Ionisation energy and band gap, films that contain tellurium

Table lists 9 films that contain tellurium with ionisation energy and band gap, calculated with r2SCAN in the unnamed code.

| crystal | crystal structure | film | ionisation energy (eV) | band gap (eV) |
|---|---|---|---|---|
| Zn2CdHg2Te5(010) | Imm2 | 8.9 Å | 5.24 | 1.2 |
| ZnInAsTe(11-20) | R3m | 6.4 Å | 5.28 | 1.1 |
| Zn5TeSe2S2(100) | Imm2 | 6.0 Å | 5.40 | 1.9 |
| Ag2GeTeS2(100) | Imm2 | 4.1 Å | 5.45 | 1.7 |
| Ag2SnTe2Se(010) | Cmc2_1 | 6.7 Å | 5.48 | 1.1 |
| ZnCdTe2(11-20) | P3m1 | 6.6 Å | 5.70 | 2.3 |
| Cd6TeS5(100) | C2 | 18.9 Å | 5.93 | 1.6 |
| MgTe(10-10) | – | 7 Å, Te at the surface | 5.94 | 2.0 |
| TeO2(100) | P4_12_12 | 9.7 Å | 6.01 | 3.3 |

Where the band gap is larger, the ionisation energy is mostly higher too. Exception: Zn5TeSe2S2(100) has the larger band gap (1.9 eV vs 1.1 eV for Ag2SnTe2Se(010)), but its ionisation energy is lower (5.40 eV vs 5.48 eV). Averaged over the 4 crystals that contain zinc, the ionisation energy is 5.41 eV. Over the rest it is 5.76 eV. Range of ionisation energy: from 5.24 eV for Zn2CdHg2Te5(010) to 6.01 eV for TeO2(100).